The table below gives shear modulus, minimum optical phonon frequency and transverse speed of sound for 8 crystals that contain manganese. All values were obtained from PET-OMat-S calculations carried out in UPET.

```
crystal      structure  shear modulus (GPa)  min. optical phonon at Γ (cm⁻¹)  transverse speed of sound (km/s)
MnCrBi2          P-3m1                   28                             85.2                             1.720
MnZnSeS            R3m                   24                             58.6                             2.128
MnCuTe2          P-3m1                   12                             69.5                             1.296
MnFe4Pd3Pt2         Pm                   72                             72.7                             2.488
Mn3Fe8Co           R32                  125                            144.6                             3.717
Ti2MnRh         P4/mmm                   79                            156.2                             3.232
MnCrInCu          P4mm                   35                            109.9                             2.175
MnFeCo2           Pmmm                  110                            166.2                             3.505
```

- Among these crystals, Mn3Fe8Co has the highest shear modulus, 125 GPa, and MnCuTe2 the lowest, 12 GPa.
- A higher transverse speed of sound is mostly accompanied by a higher shear modulus in this set, though not in every case.
- An example that departs from the trend is MnZnSeS. Its transverse speed of sound of 2.128 km/s lies above the 1.720 km/s of MnCrBi2, yet its shear modulus is lower: 24 GPa against 28 GPa.
- The 3 crystals that contain iron have a mean shear modulus of 102 GPa, the others one of 36 GPa.